# Calculated density and volume per atom for elemental crystals

The values in this table were calculated, not taken from elsewhere: density and volume per atom for 12 elemental crystals, from LDA runs in ABINIT.

| crystal | structure | density (g/cm³) | volume per atom (Å³) |
|---|---|---|---|
| Pt | fcc | 22.0 | 14.7 |
| P | Cmce | 3.0 | 17.1 |
| Ga | C2/c | 6.7 | 17.4 |
| Ge | I4_1/amd | 6.7 | 17.9 |
| Ge | Fmmm | 6.7 | 18.1 |
| In | hcp | 7.7 | 24.7 |
| Sb | bcc | 8.0 | 25.4 |
| Sb | hcp | 7.9 | 25.6 |
| Sn | I4/mmm | 7.7 | 25.6 |
| Sb | I4/mmm | 7.8 | 25.9 |
| Na | hcp | 1.1 | 33.3 |
| I | Immm | 5.8 | 36.6 |

The density did not follow the volume per atom in any clear way here. For reference, density follows from the mean atomic mass and the volume per atom: mass in u divided by volume in Å³, then multiplied by 1.6605 for g/cm³. Of all the crystals in the table, I came out with the largest volume per atom, 36.6 Å³, while Pt came out with the smallest volume per atom, 14.7 Å³.